Crystals that contain aluminium: density and volume per atom

For 7 crystals that contain aluminium, the density and volume per atom were calculated with CHGNet 0.3.0+D3(BJ) using the chgnet package, and the results are collected in the table below. The column for the mean atomic mass is derived from the formula of each crystal rather than from the calculations.

| crystal | mean atomic mass (u) | density (g/cm³) | volume per atom (Å³) |
|---|---|---|---|
| ScAl3N4 (P-43m) | 23 | 3.338 | 11.3 |
| CaHfAl2O6 (R32) | 37 | 6.209 | 9.9 |
| AlInO3 (Imma) | 38 | 6.226 | 10.1 |
| GaAlP2 (P3m1) | 40 | 3.270 | 20.1 |
| AlIn3AsP3 (Cm) | 67 | 4.595 | 24.4 |
| AlGa3In2As6 (P31m) | 76 | 5.165 | 24.5 |
| AlIn3As4 (R3m) | 84 | 5.226 | 26.7 |

Crystals with a larger volume per atom tend to have a higher mean atomic mass as well, although the relation is not strict. The tendency does not hold for ScAl3N4 and CaHfAl2O6. The volume per atom is 11.3 Å³ for ScAl3N4 and 9.9 Å³ for CaHfAl2O6, but the mean atomic mass of ScAl3N4, 23 u, is lower than the 37 u of CaHfAl2O6.

Among the 3 crystals that contain arsenic, the volume per atom averages 25.2 Å³, whereas the remaining crystals average 12.9 Å³. The largest volume per atom in the table belongs to AlIn3As4, at 26.7 Å³, while the smallest is that of CaHfAl2O6, at 9.9 Å³.